Calculated minimum direct gap, ionisation energy and electron affinity for sheets that contain hydrogen

Below you'll find the minimum direct gap, ionisation energy and electron affinity of 6 sheets that contain hydrogen. Everything was calculated in Quantum ESPRESSO at the LDA level. Before any of this, the crystal structures were relaxed using r2SCAN+D3(BJ).

```
crystal           form  minimum direct gap (eV)  ionisation energy (eV)  electron affinity (eV)
AlHO2         4 layers                     4.54                     5.9                     1.4
ScHO2         2 layers                     4.25                     5.6                     1.3
LiHO          5 layers                     3.92                     5.1                     1.2
ZnCdH4O4  single layer                     2.21                     4.3                     2.1
SiH           3 layers                     2.13                     5.2                     3.3
CdH2O2        4 layers                     1.74                     4.4                     2.8
```

Minimum direct gap and electron affinity mostly pull in opposite directions in this table. One exception is AlHO2 against LiHO: AlHO2 has the larger minimum direct gap (4.54 eV versus 3.92 eV), but its electron affinity is larger, 1.4 eV versus 1.2 eV. Of all the crystals listed, SiH comes out with the largest electron affinity, 3.3 eV, while LiHO has the smallest, 1.2 eV.